# Surface energy, work function and mean nearest-neighbour distance computed for films that contain tin

Quantum ESPRESSO 7.5 was used to calculate the surface energy, work function and mean nearest-neighbour distance of 9 films that contain tin with PBE, and the results were entered in the table.

```
crystal          crystal structure    film  surface energy (J/m²)  work function (eV)  mean nearest-neighbour distance (Å)
HfSnO4(100)                   Cmmm   3.4 Å                  1.497                 6.1                               2.0537
Mg2SiSnN4(100)                 I-4   7.1 Å                  2.756                 5.4                               1.8636
CuAuSnBi(11-20)               P3m1   4.4 Å                  0.458                 4.3                               2.6185
AuPdSn2(11-20)               P-3m1   4.2 Å                  0.617                 4.3                               2.7280
InAgSn(010)                     Cm   6.4 Å                  0.438                 4.1                               2.9816
GeSn(010)                     Fmmm   5.5 Å                  0.380                 4.0                               2.6861
Sn2Pb3S5(010)                 C2/m   6.3 Å                  0.477                 3.9                               2.6914
Ca2Sn(001)                    Pnma  14.4 Å                  0.951                 3.2                               3.2127
Ba2Sn(010)                    Pnma   8.5 Å                  0.473                 2.6                               3.4212
```

The mean nearest-neighbour distance ranged from 1.8636 Å for Mg2SiSnN4(100) to 3.4212 Å for Ba2Sn(010). A larger work function mostly went together with a smaller mean nearest-neighbour distance.

An exception was AuPdSn2(11-20): its work function of 4.3 eV was larger than the 4.0 eV of GeSn(010), yet its mean nearest-neighbour distance, 2.7280 Å, was larger than that of GeSn(010), 2.6861 Å. InAgSn(010) and Sn2Pb3S5(010) likewise did not follow the tendency: with 4.1 eV against 3.9 eV, InAgSn(010) had the larger work function, while its mean nearest-neighbour distance was larger, at 2.9816 Å against 2.6914 Å for Sn2Pb3S5(010).